## Calculated volume per atom, transverse speed of sound, minimum optical phonon frequency and bulk modulus of crystals of space group Cm

The table below gives the volume per atom, transverse speed of sound, minimum optical phonon frequency and bulk modulus of 10 crystals of space group Cm. All values were calculated with PET-MAD-S 1.6 in UPET 0.3.1.

```
crystal     volume per atom (Å³)  transverse speed of sound (km/s)  min. optical phonon at Γ (cm⁻¹)  bulk modulus (GPa)
Al2Ga3InN6                11.695                               4.3                              113                 187
Si9Ge                     20.396                               4.5                              110                  86
ScGa2In3N6                13.915                               3.3                               92                 151
HfWN                      13.417                               2.8                               87                 264
Ge3C                      16.919                               3.4                               71                 102
Al5SbAs3P                 23.614                               3.3                               70                  65
TaSi4Ge4C                 19.288                               2.7                               56                  88
Ge3Sn2                    27.747                               2.3                               52                  51
Zn4TeSe3                  24.189                               2.3                               51                  56
GaIn2BiSb2                33.929                               1.9                               42                  40
```

There is a tendency for the bulk modulus to be lower when the volume per atom is larger. The tendency does not hold for HfWN and Al2Ga3InN6. With 13.417 Å³ against 11.695 Å³, HfWN has the larger volume per atom, but with 264 GPa against 187 GPa, its bulk modulus is higher. The mean bulk modulus is 201 GPa for the 3 crystals that contain nitrogen and 70 GPa for all others. No crystal in the table exceeds the bulk modulus of HfWN, which is 264 GPa, and none falls below that of GaIn2BiSb2, which is 40 GPa.

These calculations say nothing about whether all of the crystals can be made, and several of them exist only on paper.